**Calculated surface energy and maximum atomic spin moment of films with (110) faces**

PBEsol calculations in VASP gave the surface energy and maximum atomic spin moment listed here for 16 films with (110) faces.

| crystal | crystal structure | film | surface energy (J/m²) | max. spin moment of an atom (μB) |
|---|---|---|---|---|
| GdS(110) | rock salt | 5.9 Å | 1.218 | 6.74 |
| TbSe(110) | rock salt | 4.1 Å | 0.998 | 5.50 |
| FeCo2Pt3(110) | P4/mmm | 3.8 Å | 2.482 | 3.08 |
| MnFe2Co(110) | P4/mmm | 5.9 Å | 2.929 | 3.02 |
| FeNi2(110) | I4/mmm | 8.7 Å | 2.672 | 2.98 |
| Fe5CoNi4(110) | P2/m | 6.4 Å | 2.826 | 2.92 |
| FeCo2Ge(110) | Heusler | 8.0 Å | 1.889 | 2.91 |
| Fe5Co2Ni3(110) | P2/m | 4.3 Å | 2.581 | 2.81 |
| Fe2NiSi(110) | F-43m | 5.9 Å | 2.207 | 2.81 |
| CoPt(110) | P4/mmm | 3.8 Å | 2.518 | 2.02 |
| Co(110) | fcc | 7.3 Å | 2.876 | 1.81 |
| In2CoNi(110) | P4/mmm | 4.4 Å | 1.218 | 1.18 |
| Ta2CoRu(110) | P4/mmm | 6.4 Å | 2.414 | 0.96 |
| Ni(110) | fcc | 9.8 Å | 2.681 | 0.75 |
| CoGe(110) | CsCl type | 12.2 Å | 0.799 | 0.69 |
| Rb2CuBr2Cl2(110) | Cmce | 9.8 Å | 0.160 | 0.46 |

The maximum atomic spin moment is largest for GdS(110), at 6.74 μB, and smallest for Rb2CuBr2Cl2(110), at 0.46 μB. In this table, surface energy and maximum atomic spin moment show no clear relation.